For each of 14 point defects in crystals that contain silicon, the table shows the distance to the site's neighbours and maximum gap near the Fermi level. These are calculated values (r2SCAN+D4, the unnamed code).

| crystal | crystal structure | defect | mean distance to neighbours (Å) | max. gap near the Fermi level (eV) |
|---|---|---|---|---|
| SiO2 | P4_12_12 | C-doped, cell of 48 atoms | 1.3898 | 6.39 |
| SiN2 | Pa-3 | B-doped, cell of 48 atoms | 1.8522 | 5.45 |
| ZnSiN2 | Pna2_1 | In-doped, cell of 32 atoms | 2.2096 | 3.27 |
| Ca2SiO4 | I4/mmm | 5% Se | 2.3036 | 4.57 |
| InCuSiSe4 | I-4 | Ga-doped, cell of 35 atoms | 2.4079 | 1.49 |
| SiC | R3m | 14.3% Bi | 2.4207 | 0.44 |
| MgSiP2 | I-42d | Sb-doped, cell of 64 atoms | 2.5341 | 1.57 |
| SiSe2 | Ibam | In-doped, cell of 48 atoms | 2.5785 | 2.11 |
| SiS2 | I-42d | Bi-doped, cell of 48 atoms | 2.5791 | 1.73 |
| Ca3SiO | Imma | P-doped, cell of 30 atoms | 2.5911 | 0.50 |
| ZnAg2SiTe4 | I-4 | Ga-doped, cell of 40 atoms | 2.6173 | 1.07 |
| ZnCu2SiSe4 | Pmn2_1 | 25% Cd | 2.6298 | 0.94 |
| Sr3SiO | Pnma | S-doped, cell of 40 atoms | 2.7990 | 0.82 |
| BaSi2 | Pnma | 3.12% Cl | 3.1332 | 0.53 |

The maximum gap near the Fermi level mostly goes down as the distance to the site's neighbours goes up. Compare Ga-doped ZnAg2SiTe4 and SiC with 14.3% Bi. The distance to the site's neighbours is 2.6173 Å for Ga-doped ZnAg2SiTe4 and 2.4207 Å for SiC with 14.3% Bi, so Ga-doped ZnAg2SiTe4 has the larger distance to the site's neighbours. Still, its maximum gap near the Fermi level of 1.07 eV is larger than the 0.44 eV of SiC with 14.3% Bi. By maximum gap near the Fermi level, C-doped SiO2 comes out on top with 6.39 eV and SiC with 14.3% Bi at the bottom with 0.44 eV.